Ran 8 films that contain lead in VASP with PBEsol. The table lists the resulting minimum direct gap, electron affinity and mean nearest-neighbour distance.

| crystal | crystal structure | film | minimum direct gap (eV) | electron affinity (eV) | mean nearest-neighbour distance (Å) |
|---|---|---|---|---|---|
| Li2GePbS4(100) | I-42m | 16.2 Å | 2.0 | 4.3 | 2.37 |
| Pb5TeSe4(11-20) | R-3m | 8.7 Å | 1.0 | 3.8 | 2.88 |
| Pb4Se3S(110) | P4/mmm | 9.1 Å | 0.7 | 3.7 | 2.93 |
| SnPbTeSe(100) | P4/nmm | 4.4 Å | 1.2 | 3.6 | 2.88 |
| PbCl2(010) | Pnma | 9.0 Å | 3.5 | 3.5 | 2.76 |
| MgPbS2(010) | Pmmn | 14.2 Å | 1.5 | 3.3 | 2.65 |
| CaPbTeS(11-20) | – | 9 Å, S at the surface | 1.6 | 3.1 | 2.83 |
| PbF2(111) | fluorite | 13.6 Å | 4.3 | 2.4 | 2.47 |

As mean nearest-neighbour distance goes up, minimum direct gap mostly goes down. A few rows do not fit. Not all pairs follow. For PbCl2(010), mean nearest-neighbour distance is 2.76 Å and minimum direct gap is 3.5 eV. For Li2GePbS4(100), mean nearest-neighbour distance is 2.37 Å and minimum direct gap is 2.0 eV. So the larger mean nearest-neighbour distance comes with the larger minimum direct gap here. Pb4Se3S(110) has the largest mean nearest-neighbour distance in the table, 2.93 Å. Li2GePbS4(100) has the smallest, 2.37 Å.